I calculated density and band gap for 8 crystals of space group Cm that contain oxygen with PBE, using VASP. The results are collected in the table below. The band gaps here are from PBE, which usually gives smaller values than measurement. With PBE, measured volumes are usually slightly exceeded, so the densities here are likely slightly too low.

| crystal | density (g/cm³) | band gap (eV) |
|---|---|---|
| In6O | 6.74 | 0.0 |
| InCuO | 6.52 | 0.0 |
| InGe3O3 | 4.82 | 0.0 |
| NaAl2O3 | 2.26 | 0.0 |
| PbO | 10.29 | 0.2 |
| ZnBe2SO3 | 2.77 | 2.5 |
| TiO2 | 2.45 | 2.9 |
| HfO2 | 6.81 | 4.6 |

The density and the band gap do not appear to be related in any clear way here. I obtain almost equal densities for In6O and HfO2, 6.74 g/cm³ and 6.81 g/cm³, yet a band gap of 0.0 eV for In6O and 4.6 eV for HfO2.